Calculated work function and density of states near the Fermi level of films that contain gallium

The following table gives the work function and density of states near the Fermi level of 13 films that contain gallium, as calculated with PBEsol in GPAW 26.7.0.

| crystal | crystal structure | film | work function (eV) | DOS within 0.2 eV of the Fermi level (states/eV per atom) |
|---|---|---|---|---|
| GaRu2Bi(001) | P2_1 | 5.1 Å | 4.084 | 0.67 |
| AlGaBSb3(11-20) | P3m1 | 6.2 Å | 4.476 | 0.19 |
| GaAl3As4(11-20) | P-3m1 | 3.7 Å | 5.532 | 0.31 |
| Li3Ga2(11-20) | R-3m | 8.7 Å | 3.805 | 0.33 |
| Ga2Pt(110) | antifluorite | 8.4 Å | 4.604 | 0.38 |
| YGaPt(10-10) | P-62m | 12.6 Å | 3.401 | 0.71 |
| BaGaAg2(11-20) | R-3m | 4.6 Å | 3.149 | 0.82 |
| GaSn2Bi3(001) | – | 10 Å, Ga at the surface | 4.218 | 0.48 |
| Sc3Ta3AlGa3In2(110) | – | 7 Å, In at the surface | 4.185 | 0.89 |
| Hf2GaSi(100) | Pmn2_1 | 7.4 Å | 4.113 | 0.61 |
| GaInPt(110) | half-Heusler | 10.9 Å | 4.463 | 0.45 |
| Sc2TiNbGa4(110) | – | 8 Å, Ti at the surface | 3.759 | 0.93 |
| GaSb(100) | I-4m2 | 16.4 Å | 4.213 | 0.39 |

On the whole, the work function decreased as the density of states near the Fermi level increased, so that crystals with a higher density of states near the Fermi level mostly had a smaller work function. A comparison of GaSn2Bi3(001) and Li3Ga2(11-20) gave a contrary result: GaSn2Bi3(001) had a higher density of states near the Fermi level (0.48 states/eV per atom, against 0.33 states/eV per atom for Li3Ga2(11-20)), but its work function was larger (4.218 eV, against 3.805 eV). The highest density of states near the Fermi level in the table was found for Sc2TiNbGa4(110) (0.93 states/eV per atom), the lowest for AlGaBSb3(11-20) (0.19 states/eV per atom).